## Computed values: effective hole mass and minimum direct gap of crystals that contain gallium

Calculations with vdW-DF-C09 in SIESTA 5.4.2 gave the effective hole mass and minimum direct gap of 9 crystals that contain gallium. These values are collected in the table. Before these calculations, the structures had been relaxed with PBEsol. The mean atomic mass is not a calculated result. It follows from the formula.

```
crystal	hole mass (mₑ)	minimum direct gap (eV)	mean atomic mass (u)
Al2Ga3Sb5 (Imm2)	0.1	0.557	87
Al2GaIn3N6 (P3m1)	0.3	0.666	46
Al2Ga4SbP5 (Cm)	0.2	0.662	51
Sc2Ga3Sb5 (Imm2)	0.9	0.764	91
Ga5In3N8 (Pm)	0.3	0.815	50
Ga5In3P8 (Pm)	0.2	1.118	59
GaAlP2 (P-4m2)	0.3	1.602	40
Ga3AlN4 (Pm)	0.5	2.475	37
YGaN2 (I-42d)	1.0	2.554	47
```

In minimum direct gap, YGaN2 leads the table with 2.554 eV. Al2Ga3Sb5 comes last with 0.557 eV. The effective hole mass tends to follow the minimum direct gap. It is mostly larger where the minimum direct gap is larger. Check GaAlP2 and Sc2Ga3Sb5 for yourself. GaAlP2 has the larger minimum direct gap (1.602 eV, against 0.764 eV for Sc2Ga3Sb5), yet its effective hole mass (0.3 mₑ) is smaller than that of Sc2Ga3Sb5 (0.9 mₑ).